Calculated values (PBEsol, GPAW 26.7.0) of the mean nearest-neighbour distance and band gap are tabulated for 7 sheets that contain indium.

| crystal | mean nearest-neighbour distance (Å) | band gap (eV) |
|---|---|---|
| GaIn3SeS3 | 2.4638 | 1.9 |
| Al2In4Te3Se3 | 2.6049 | 1.7 |
| In6Te2Se3S | 2.6321 | 1.7 |
| In6Te3SeS2 | 2.6391 | 1.4 |
| GaIn2As3Te3Se6 | 2.6810 | 0.5 |
| In2Sb2TeSe5 | 2.7666 | 0.6 |
| InBiPBr | 2.8051 | 0.0 |

A larger band gap tends to go with a smaller mean nearest-neighbour distance, though not in every case. An exception is In2Sb2TeSe5: its band gap is larger than that of GaIn2As3Te3Se6 (0.6 eV against 0.5 eV), yet its mean nearest-neighbour distance is larger (2.7666 Å against 2.6810 Å). The largest mean nearest-neighbour distance in the table is found for InBiPBr (2.8051 Å), the smallest for GaIn3SeS3 (2.4638 Å).